## Computed values of maximum zone-centre phonon frequency without LO shift, bulk modulus and shear modulus for crystals that contain iridium

Calculations with PET-MAD-S 1.6 in UPET were carried out for 12 crystals that contain iridium, and the resulting maximum zone-centre phonon frequency without LO shift, bulk modulus and shear modulus are tabulated below. Unlike the other columns, the mean atomic mass is obtained from the formula alone and was not calculated.

| crystal | structure | max. phonon at Γ, no LO shift (cm⁻¹) | bulk modulus (GPa) | mean atomic mass (u) | shear modulus (GPa) |
|---|---|---|---|---|---|
| IrWO6 | P4/mmm | 979.6 | 223.50 | 59.01 | 118.08 |
| ScIrSi3 | I4mm | 478.2 | 133.77 | 64.29 | 36.20 |
| CdIrSi3 | I4mm | 448.8 | 123.66 | 77.78 | 36.46 |
| TiCu4Ir | F-43m | 391.1 | 183.63 | 82.38 | 88.14 |
| TiAlIrRu | P4mm | 421.9 | 198.80 | 92.03 | 113.37 |
| La2Ga4Pd3Ir | P4mm | 206.7 | 102.81 | 106.82 | 16.06 |
| NaYCu5Ir5 | Cmm2 | 318.0 | 155.60 | 115.89 | 58.52 |
| SrCd4Ir | Pmma | 196.6 | 51.21 | 121.58 | 18.94 |
| ScTiIr4 | F-43m | 291.1 | 242.38 | 143.62 | 93.46 |
| IrBiS | Pmn2_1 | 329.4 | 128.28 | 144.42 | 73.82 |
| NbPtIrRu | P4mm | 223.0 | 239.10 | 145.32 | 86.10 |
| PtIrW2 | Pmm2 | 178.1 | 274.61 | 188.75 | 146.88 |

The shear modulus ranges from 16.06 GPa for La2Ga4Pd3Ir to 146.88 GPa for PtIrW2. Crystals with a higher shear modulus are generally found to have a higher bulk modulus as well, although the trend is not followed in every case. If IrWO6 is compared with ScTiIr4, the tendency is seen to be reversed. The shear modulus of IrWO6 (118.08 GPa) is higher than that of ScTiIr4 (93.46 GPa), whereas its bulk modulus (223.50 GPa) is lower than that of ScTiIr4 (242.38 GPa).